Below are the density of states near the Fermi level and defect formation energy for 8 point defects in crystals that contain molybdenum. I obtained every value from r2SCAN calculations run in VASP.

| crystal | crystal structure | defect | DOS within 0.4 eV of the Fermi level (states/eV per atom) | defect formation energy (eV) |
|---|---|---|---|---|
| TiNb2MoSi8 | C222 | Si vacancy (next to 1 Mo, 2 Nb, 9 Si and 2 Ti), cell of 23 atoms | 0.358 | 1.6 |
| WMo7N8 | Pmm2 | Mo vacancy (site 5 of 5), cell of 31 atoms | 0.370 | -0.2 |
| W7Mo | C2/m | Mo vacancy, cell of 31 atoms | 0.455 | 3.5 |
| NbMo2 | CdI2 type | Nb vacancy, cell of 26 atoms | 0.638 | 3.4 |
| Mo | bcc | N interstitial, cell of 33 atoms | 0.650 | 0.6 |
| Ta3WMo2 | Amm2 | Ta-on-Mo antisite (14-fold site), cell of 36 atoms | 0.704 | 0.0 |
| TiCo6Mo | P-6m2 | Co vacancy (site 1 of 2), cell of 23 atoms | 1.023 | 1.9 |
| V5Mo | P-3m1 | V-on-Mo antisite, cell of 36 atoms | 1.396 | 0.0 |

Among these results, the Mo vacancy in WMo7N8 has the lowest defect formation energy (-0.2 eV) and the Mo vacancy in W7Mo the highest defect formation energy (3.5 eV). As far as these results go, there is no clear link between defect formation energy and density of states near the Fermi level. The defects are neutral, and their energies are for atoms exchanged with the pure elements.